# Mean nearest-neighbour distance and formation energy for a set of crystals that contain magnesium

The values of mean nearest-neighbour distance and formation energy in this table are calculated, not measured. They come from PET-OMat-S runs in UPET for 8 crystals that contain magnesium.

| crystal | mean nearest-neighbour distance (Å) | formation energy (eV/atom) |
|---|---|---|
| Mg2AlTl (F-43m) | 3.091 | 0.1155 |
| LiMg (WC type) | 3.079 | -0.0351 |
| Mg6SnSb (Amm2) | 3.069 | -0.0900 |
| BaMg2Al2 (Cm) | 2.937 | -0.0868 |
| Mg2AlCuTe4 (I-42m) | 2.683 | -0.5922 |
| Mg3ZnS4 (Pm-3m) | 2.600 | -1.1971 |
| Mg3SeS2 (P31m) | 2.483 | -1.3647 |
| MgZn3Se2S2 (P3m1) | 2.405 | -0.8729 |

Mg2AlTl has the highest formation energy in the table, at 0.1155 eV/atom. Mg3SeS2 has the lowest, at -1.3647 eV/atom. A higher formation energy usually goes with a larger mean nearest-neighbour distance here. This is a tendency, not a strict rule. BaMg2Al2 and Mg6SnSb do not fit the tendency. The formation energy is -0.0868 eV/atom for BaMg2Al2 and -0.0900 eV/atom for Mg6SnSb. The mean nearest-neighbour distance is 2.937 Å for BaMg2Al2 and 3.069 Å for Mg6SnSb, so the mean nearest-neighbour distance of BaMg2Al2 is smaller. Split the table into the 3 crystals that contain sulfur and the rest. The mean formation energy is -1.1449 eV/atom for the first group and -0.1377 eV/atom for the second.